**Data set: volumes per atom of crystals that contain lead**

What follows is a table of volumes per atom for 12 crystals that contain lead, computed with UPET at the PET-OMat-S level. Unlike the other columns, the mean atomic mass is not calculated in these runs. It is derived from the formula alone.

```
crystal,structure,volume per atom (Å³),mean atomic mass (u)
Si3GePbC5,R3m,12.3,42
Sc2SnPbO6,P4/mmm,13.8,51
Si3SnPbC3,Cm,16.1,56
Mo6PbS8,R-3,19.3,69
W2Pb6Br3ClO10,Amm2,20.1,93
Zn3Ag3Pb2,Pmm2,20.9,117
GePb3C2,P6_3mc,23.5,120
Cd2Sn2PbS5,I4/mmm,23.9,83
CaMnPb2,I4/mmm,27.3,127
CdPb2As2,Cmc2_1,28.6,135
Ba2Mg4Pb3Sb,P-4m2,31.0,112
SnPb,P-6m2,40.1,163
```

Of all entries, SnPb has the largest volume per atom, at 40.1 Å³, while Si3GePbC5 has the smallest volume per atom, at 12.3 Å³. In general, the mean atomic mass follows the volume per atom: where the volume per atom is larger, the mean atomic mass is usually higher too. An example that runs the other way is Cd2Sn2PbS5, whose volume per atom of 23.9 Å³ is larger than the 20.9 Å³ of Zn3Ag3Pb2, while its mean atomic mass, 83 u, is lower than the 117 u found for Zn3Ag3Pb2. For the 3 crystals that contain carbon, the mean volume per atom comes to 17.3 Å³, against 25.0 Å³ for the other entries. The calculations say nothing about whether each of these crystals can be made, and a number of them exist only on paper.